We report the mean nearest-neighbour distance and surface energy of 10 films that contain oxygen. The values were obtained from PET-MAD-S 1.6 calculations in UPET.

| crystal | crystal structure | film | mean nearest-neighbour distance (Å) | surface energy (J/m²) |
|---|---|---|---|---|
| ZnBeO2(110) | I-42d | 9.0 Å | 1.68 | 1.284 |
| KSbO3(11-20) | R-3 | 5.4 Å | 2.06 | 0.749 |
| Ga2O3(110) | C2/m | 12.0 Å | 1.84 | 1.774 |
| MgV2O6(010) | C2/m | 3.5 Å | 1.72 | 0.404 |
| TaGaO4(110) | I4_1/amd | 4.5 Å | 1.92 | 1.083 |
| NaSbO3(10-11) | R-3 | 18.0 Å | 2.03 | 1.175 |
| SrW2O6(010) | C2/m | 13.2 Å | 1.93 | 1.024 |
| BiVO4(110) | I4_1/amd | 5.2 Å | 1.79 | 0.513 |
| GeO2(001) | C2/m | 6.4 Å | 1.80 | 0.413 |
| NaIO4(001) | I4_1/a | 14.7 Å | 1.90 | 0.255 |

For these crystals, knowing the mean nearest-neighbour distance says little about the surface energy.